# Data set on films with (100) faces, with mean nearest-neighbour distance and surface energy

PET-MAD-S 1.6 calculations in UPET gave the mean nearest-neighbour distance and surface energy listed here for 20 films with (100) faces.

```
crystal        crystal structure    film  mean nearest-neighbour distance (Å)  surface energy (J/m²)
CdHgS2(100)               Pna2_1   3.6 Å                                 2.46                    0.3
Cd2SeS(100)               Pmn2_1   4.2 Å                                 2.49                    0.3
BaCu2As2(100)             I4/mmm   4.2 Å                                 2.53                    0.8
TiSnO4(100)                I-4m2   5.8 Å                                 1.92                    0.9
Cu3Sn(100)                  Pmmn   8.5 Å                                 2.60                    1.1
CaGaN(100)                P4/nmm   7.1 Å                                 1.98                    1.1
YSc2InN4(100)              I-4m2   6.9 Å                                 2.24                    1.2
TiPtGe2(100)              Pmn2_1   7.4 Å                                 2.52                    1.4
TiGe2(100)                  Fddd   3.7 Å                                 2.51                    1.4
Co2NiSi6(100)             I4/mmm   3.8 Å                                 2.26                    1.7
NbSiAs(100)               P4/nmm   8.8 Å                                 2.59                    2.0
ZnSiN2(100)               Pna2_1  13.1 Å                                 1.77                    2.1
Ti5C2N3(100)                C2/m  10.1 Å                                 2.03                    2.1
IrWO4(100)                  Cmmm   9.9 Å                                 1.94                    2.1
Zr3Ga2(100)               P4/mbm   3.6 Å                                 2.85                    2.1
NbAl3(100)                I4/mmm   7.7 Å                                 2.70                    2.1
ZrTa2(100)                I4/mmm   6.7 Å                                 2.78                    2.3
ZrTiN(100)                Pmn2_1   6.4 Å                                 2.04                    2.5
IrMo(100)                   Pmma  11.1 Å                                 2.65                    2.8
RuB2(100)                   Pmmn   4.3 Å                                 1.85                    2.9
```

Of the crystals listed, 3 contain zirconium. Their mean surface energy was 2.3 J/m², that of the others 1.5 J/m². No clear relation between surface energy and mean nearest-neighbour distance was found in this table.